Summary of formation energy, density, band gap and mean nearest-neighbour distance in crystals that contain magnesium

Using Quantum ESPRESSO with PBEsol, we computed formation energy, density, band gap and mean nearest-neighbour distance for 11 crystals that contain magnesium. The values follow.

| crystal | formation energy (eV/atom) | density (g/cm³) | band gap (eV) | mean nearest-neighbour distance (Å) |
|---|---|---|---|---|
| MgPdTe4 (P2_1/c) | -0.36 | 6.7 | 0.00 | 2.741 |
| MgHg4Te2Se3 (R3m) | -0.33 | 7.1 | 0.00 | 2.681 |
| MgZnPd2 (Heusler) | -0.65 | 8.7 | 0.00 | 2.656 |
| Mg3Sb2P4 (P-43m) | -0.08 | 3.2 | 0.00 | 2.636 |
| Mg4TeSe3 (P3m1) | -1.10 | 3.4 | 1.59 | 2.595 |
| MgCuN (half-Heusler) | -0.06 | 5.1 | 0.00 | 2.202 |
| Ca2Mg2CdO5 (Immm) | -2.49 | 4.5 | 2.12 | 2.199 |
| Mg3Sn2O5 (I4/mmm) | -1.89 | 4.7 | 1.01 | 2.102 |
| MgCuO2 (R-3m) | -1.53 | 5.3 | 0.00 | 2.101 |
| MgSnO2 (P2_1/m) | -1.86 | 4.6 | 1.73 | 2.036 |
| MgZn2CdSi2O8 (C2) | -2.20 | 4.5 | 2.58 | 1.748 |

A larger band gap mostly goes with a lower formation energy. This does not hold for Mg4TeSe3 and Mg3Sn2O5. Although Mg4TeSe3 has the larger band gap (1.59 eV against 1.01 eV), its formation energy of -1.10 eV/atom is higher than the -1.89 eV/atom of Mg3Sn2O5. For the 5 entries that contain oxygen, the mean formation energy comes to -1.99 eV/atom, compared with -0.43 eV/atom for the rest. Such calculations do not establish that each crystal can be made, and some of them exist only on paper.